Calculated mean nearest-neighbour distance, band gap and surface energy of films that contain zinc

Listed below are 11 films that contain zinc together with their mean nearest-neighbour distance, band gap and surface energy, as calculated in Quantum ESPRESSO at the PBEsol level.

| crystal | crystal structure | film | mean nearest-neighbour distance (Å) | band gap (eV) | surface energy (J/m²) |
|---|---|---|---|---|---|
| ZnAl4Cu(100) | I422 | 9.1 Å | 2.494 | 0.0 | 1.2 |
| ZnSnSb2(001) | P-4m2 | 14.1 Å | 2.866 | 0.0 | 0.2 |
| ZnNi2Cu(110) | Heusler | 6.0 Å | 2.402 | 0.0 | 2.0 |
| ZnRu2Ge(110) | P4/mmm | 6.3 Å | 2.525 | 0.0 | 1.9 |
| ZnCrFeCo(110) | F-43m | 4.1 Å | 2.352 | 0.0 | 2.0 |
| ZnSiAsP(010) | Cc | 11.6 Å | 2.296 | 0.7 | 0.8 |
| ZnO(001) | rock salt | 19.2 Å | 2.127 | 0.8 | 0.8 |
| Zn3CdO4(010) | Cm | 5.0 Å | 1.927 | 1.3 | 0.9 |
| InGaZnO4(11-20) | R3m | 8.3 Å | 1.944 | 1.4 | 1.1 |
| Zn2GeO4(110) | I-42d | 10.1 Å | 1.795 | 1.7 | 1.0 |
| MgZn3O4(11-20) | P3m1 | 4.9 Å | 1.899 | 1.9 | 1.2 |

- Of the crystals in the table, 5 contain oxygen. Their band gap averages 1.4 eV, against 0.1 eV for the others.
- There is a tendency, rather than a strict rule, for a larger band gap to accompany a smaller mean nearest-neighbour distance.
- The trend does not hold for InGaZnO4(11-20) and Zn3CdO4(010). Although the band gap of InGaZnO4(11-20) is larger (1.4 eV against 1.3 eV), its mean nearest-neighbour distance of 1.944 Å is larger than the 1.927 Å of Zn3CdO4(010).